The table below collects the degree of spin polarisation near the Fermi level, density, density of states near the Fermi level and lattice parameter a of 16 crystals of space group P3m1 that contain sulfur, all of which were calculated at the rev-vdW-DF2 level with VASP.

```
crystal    degree of spin polarisation (%)  density (g/cm³)  DOS within 0.2 eV of the Fermi level (states/eV per atom)  a (Å)
VMoSe3S                               20.2              5.9                                                        0.3  3.271
VSbS3                                 96.6              3.9                                                        0.3  3.819
VPt2Se3S3                             71.7              7.3                                                        0.3  3.572
V2WSe4S2                               6.2              6.2                                                        0.3  3.255
HfVSe2S2                              74.8              5.9                                                        0.3  3.518
VWSeS3                                40.5              6.3                                                        0.4  3.203
TiVSe3S                               19.0              5.1                                                        0.4  3.405
ReSnS4                                71.2              5.8                                                        0.4  3.526
CrSbS3                                92.1              4.0                                                        0.4  3.782
ZrVSe3S                               65.6              5.3                                                        0.4  3.558
ZrNbVS6                               33.1              4.1                                                        0.4  3.428
VPtSe3S                               75.9              7.1                                                        0.5  3.599
FeWSeS3                               45.4              6.5                                                        0.5  3.222
V2TeSeS2                              25.9              5.2                                                        0.5  3.309
NbVSe2S2                               1.2              5.2                                                        0.6  3.341
V2Te2SeS                              30.8              6.0                                                        0.7  3.377
```

Taken together, the entries show the lattice parameter a growing with the degree of spin polarisation near the Fermi level in most cases, so that a higher degree of spin polarisation near the Fermi level mostly goes with a larger lattice parameter a. One departure from the trend concerns FeWSeS3 and TiVSe3S. Although the degree of spin polarisation near the Fermi level of FeWSeS3 is higher, at 45.4 % compared with 19.0 %, its lattice parameter a is smaller, 3.222 Å against 3.405 Å. For the 12 crystals that contain selenium, the mean degree of spin polarisation near the Fermi level comes to 39.8 %, and for the remaining crystals to 73.2 %.